Band gap and lattice parameter c for a set of crystals of space group P4_2/nmc

I calculated the band gap and lattice parameter c of 6 crystals of space group P4_2/nmc with PW91, using GPAW 26.7.0, and collected the results in the table below.

```
crystal,band gap (eV),c (Å)
ZrSe2,0.5,6.7222
ZrS2,0.8,6.3982
SnO2,0.9,5.5126
TiO2,2.5,5.2998
ZrO2,4.1,5.2617
HfO2,4.6,5.2246
```

The band gap ranges from 0.5 eV for ZrSe2 up to 4.6 eV for HfO2. If I rank the crystals by band gap and then by lattice parameter c, the second ranking is the first one turned around. I see a steady fall of the band gap along ZrO2 4.1 eV, ZrS2 0.8 eV, ZrSe2 0.5 eV, where a single element moves down a group.